A comparison of band gap, electron affinity and ionisation energy in films that contain magnesium

In the following table, 16 films that contain magnesium are compared by their band gap, electron affinity and ionisation energy. These values come from calculations with HSE06 in VASP 6.6.1. A separate method, r2SCAN, was used to relax the crystal structures before these calculations were made.

| crystal | crystal structure | film | band gap (eV) | electron affinity (eV) | ionisation energy (eV) |
|---|---|---|---|---|---|
| MgSc2GeO6(010) | P2_1/c | 5.3 Å | 4.866 | 2.497 | 7.362 |
| MgZn2CdS4(010) | Cm | 5.9 Å | 3.656 | 3.163 | 6.819 |
| MgO(11-20) | wurtzite | 9.9 Å | 4.649 | 2.079 | 6.728 |
| Mg2TeSe(11-20) | – | 8 Å, Te at the surface | 3.559 | 3.072 | 6.632 |
| MgScGaO4(11-20) | R3m | 4.9 Å | 4.464 | 2.099 | 6.563 |
| MgZn2Se3(11-20) | P3m1 | 6.1 Å | 3.203 | 3.191 | 6.394 |
| MgGeP2(010) | Pna2_1 | 4.1 Å | 2.329 | 3.922 | 6.252 |
| MgHg2Te2S(11-20) | P3m1 | 4.5 Å | 2.499 | 3.501 | 6.000 |
| Mg2Zn2CdTe5(010) | Imm2 | 8.9 Å | 2.728 | 3.244 | 5.972 |
| MgZnCd3Te5(11-20) | R3m | 9.0 Å | 2.426 | 3.474 | 5.901 |
| MgS2(11-20) | R-3m | 21.9 Å | 2.134 | 3.633 | 5.766 |
| MgH2(001) | rutile | 4.5 Å | 4.131 | 1.581 | 5.711 |
| Mg5ZnO6(010) | Cmmm | 6.3 Å | 3.781 | 1.691 | 5.473 |
| CaMg2Sb2(10-11) | P-3m1 | 17.7 Å | 1.509 | 3.783 | 5.292 |
| MgNb2S4(100) | Pnnm | 5.7 Å | 0.794 | 3.643 | 4.437 |
| Mg2Si(311) | antifluorite | 17.2 Å | 0.375 | 3.590 | 3.965 |

MgSc2GeO6(010) has the largest band gap in the table (4.866 eV), while the smallest band gap belongs to Mg2Si(311) (0.375 eV). As a rough trend, the electron affinity is smaller for crystals whose band gap is larger.

MgGeP2(010) and Mg2Si(311) go against this tendency. MgGeP2(010) has the larger band gap of the two (2.329 eV against 0.375 eV), but its electron affinity (3.922 eV) is larger than that of Mg2Si(311) (3.590 eV). For the crystals that contain oxygen, 4 in total, the mean band gap is 4.440 eV. For the rest it is 2.445 eV.